# Calculated band gap and formation energy of crystals of space group Pm that contain selenium

Using VASP at the PBE level, I obtained the band gap and formation energy for 6 crystals of space group Pm that contain selenium, as tabulated below. The mean atomic mass is taken from the formula of each crystal and does not come from the computations. The band gaps from PBE should be read as lower than what experiments usually find.

```json
[
  {"crystal": "Mg3Zn4CdSe8", "band gap (eV)": 1.4, "formation energy (eV/atom)": -0.886, "mean atomic mass (u)": 67.41},
  {"crystal": "Cd3PbTe2Se2", "band gap (eV)": 1.0, "formation energy (eV/atom)": -0.460, "mean atomic mass (u)": 119.70},
  {"crystal": "Zn3PbTe2Se2", "band gap (eV)": 0.9, "formation energy (eV/atom)": -0.470, "mean atomic mass (u)": 102.06},
  {"crystal": "Hg3PbTe2Se2", "band gap (eV)": 0.2, "formation energy (eV/atom)": -0.198, "mean atomic mass (u)": 152.76},
  {"crystal": "CdHg5Se6", "band gap (eV)": 0.0, "formation energy (eV/atom)": -0.271, "mean atomic mass (u)": 132.43},
  {"crystal": "ZnHg5Se5S", "band gap (eV)": 0.0, "formation energy (eV/atom)": -0.260, "mean atomic mass (u)": 124.60}
]
```

I observe a tendency for the band gap to decrease as the formation energy increases, with some exceptions. Compare Hg3PbTe2Se2 and CdHg5Se6. The formation energy of Hg3PbTe2Se2 is higher (−0.198 eV/atom against −0.271 eV/atom), but its band gap is larger (0.2 eV against 0.0 eV), contrary to the tendency. Along the series Zn3PbTe2Se2 0.9 eV, Cd3PbTe2Se2 1.0 eV, Hg3PbTe2Se2 0.2 eV, the band gap does not change in one direction throughout.